### Table of maximum lasting d-shell moment and maximum instantaneous d-shell moment for crystals of space group P-6m2

The data cover 12 crystals of space group P-6m2. Their maximum lasting d-shell moment and maximum instantaneous d-shell moment were computed in w2dynamics 1.1.5 on the bands of Quantum ESPRESSO 7.5 at the PBEsol+DMFT level. A prior relaxation with PBEsol provided the structures for these calculations. DMFT describes the paramagnet at 600 K. The mean atomic mass is not a result of the calculations. It follows from the formula.

```
crystal,mean atomic mass (u),max. lasting moment of a d shell (μB),max. instantaneous moment of a d shell (μB)
MnCN2,23.74,4.729,4.8
FeCN2,23.97,3.690,3.7
FeCo4Ni3,58.46,2.044,2.5
Fe3N,45.39,1.386,2.2
Fe3Co4Ni,57.74,1.432,2.2
Fe3GePb2,109.09,1.422,2.1
Mn3N,44.71,0.329,2.1
V3N,41.71,0.381,2.0
Ta3V2N5,71.48,0.052,1.7
ZrTi,69.55,0.156,1.7
Ta3Nb2N5,79.87,0.029,1.6
NiCu,61.12,0.327,1.0
```

- The maximum lasting d-shell moment mostly rises with the maximum instantaneous d-shell moment. Crystals with a larger maximum instantaneous d-shell moment usually show a larger maximum lasting d-shell moment.
- Against the trend, the maximum lasting d-shell moment of Ta3V2N5 is smaller than that of NiCu, at 0.052 μB against 0.327 μB. This holds although the maximum instantaneous d-shell moment of Ta3V2N5 is larger, at 1.7 μB against 1.0 μB.
- The maximum instantaneous d-shell moment ranges from 1.0 μB for NiCu to 4.8 μB for MnCN2.